Calculated Young's modulus and Poisson's ratio for crystals that contain sulfur

Below are the Young's modulus and Poisson's ratio for 12 crystals that contain sulfur. All values are my own calculations, done with rev-vdW-DF2 in VASP.

| crystal | structure | Young's modulus (GPa) | Poisson's ratio |
|---|---|---|---|
| PtS2 | CdI2 type | 94.73 | 0.20 |
| TiS2 | CdI2 type | 74.47 | 0.20 |
| HfSeS | P3m1 | 62.66 | 0.21 |
| W3SeS5 | Cm | 97.50 | 0.22 |
| GeSnTeS | R3m | 60.62 | 0.24 |
| GaS | P6_3/mmc | 52.75 | 0.25 |
| Mg2Ga2Te2S3 | P-3m1 | 53.93 | 0.25 |
| HgS | P3_221 | 34.32 | 0.25 |
| SiGe3S8 | I-42m | 46.03 | 0.27 |
| Bi4Te4SO | P2/m | 43.97 | 0.28 |
| HgS | Pnma | 27.82 | 0.30 |
| Au2C2SN2O | Pm | 12.77 | 0.35 |

Sorting by Poisson's ratio roughly reverses the order by Young's modulus, since higher Poisson's ratios tend to come with lower Young's moduli. I note W3SeS5 against TiS2 as an exception: the Poisson's ratio is 0.22 vs. 0.20, so the Poisson's ratio of W3SeS5 is higher, while its Young's modulus, 97.50 GPa, is higher than the 74.47 GPa I get for TiS2. SiGe3S8 and HgS (P3_221) also go against the trend: SiGe3S8 has the higher Poisson's ratio (0.27 against 0.25), yet its Young's modulus is higher, 46.03 GPa against 34.32 GPa for HgS (P3_221).